Calculated mean nearest-neighbour distance, longitudinal speed of sound, bulk modulus and elastic constant C44 of crystals of space group P4/mmm

In this example we look at 18 crystals of space group P4/mmm. For each of them the table gives the mean nearest-neighbour distance, longitudinal speed of sound, bulk modulus and elastic constant C44, all calculated with PBEsol using VASP 6.6.1.

| crystal | mean nearest-neighbour distance (Å) | longitudinal speed of sound (km/s) | bulk modulus (GPa) | C44 (GPa) |
|---|---|---|---|---|
| KNaCl2 | 2.99 | 4.2 | 21.3 | 7.97 |
| ZrZn2Al | 2.83 | 5.8 | 111.8 | 84.52 |
| TaPt | 2.79 | 4.8 | 274.0 | 169.81 |
| TaRh | 2.77 | 5.0 | 262.3 | 123.55 |
| Ti2NbAl5 | 2.76 | 7.4 | 123.1 | 102.01 |
| LiInPt2 | 2.75 | 4.1 | 152.7 | 77.20 |
| TiPd | 2.75 | 5.6 | 176.1 | 91.77 |
| MgPd | 2.73 | 4.8 | 107.7 | 70.49 |
| NiAg2Rh | 2.67 | 4.8 | 171.5 | 80.85 |
| CuAgCl2 | 2.63 | 3.7 | 63.7 | 5.92 |
| Li2InPTe | 2.59 | 3.9 | 41.6 | 13.97 |
| MnZn2 | 2.51 | 4.6 | 80.7 | 67.90 |
| Rb2Zr2O5 | 2.23 | 5.5 | 90.5 | 35.91 |
| HfTeF2 | 2.22 | 4.8 | 88.5 | 22.00 |
| K2PdF4 | 2.19 | 3.5 | 23.8 | 11.47 |
| BaNaTi2O6 | 2.12 | 7.9 | 168.5 | 88.89 |
| Sc3AlN4 | 2.12 | 10.1 | 216.3 | 178.80 |
| TaAlPb2O6 | 2.08 | 5.9 | 190.7 | 108.67 |

Reading down the column, we find that the bulk modulus is highest for TaPt, at 274.0 GPa, and lowest for KNaCl2, at 21.3 GPa. As a rule of thumb for this table, a higher bulk modulus mostly comes with a higher elastic constant C44, even if not every pair of crystals follows it. Not every pair follows the trend, however. NiAg2Rh has a higher bulk modulus than Ti2NbAl5, with 171.5 GPa compared with 123.1 GPa, but its elastic constant C44 of 80.85 GPa is lower than the 102.01 GPa of Ti2NbAl5. Among the crystals listed, 3 contain tantalum. Their bulk modulus averages 242.3 GPa, compared with 109.2 GPa for the others.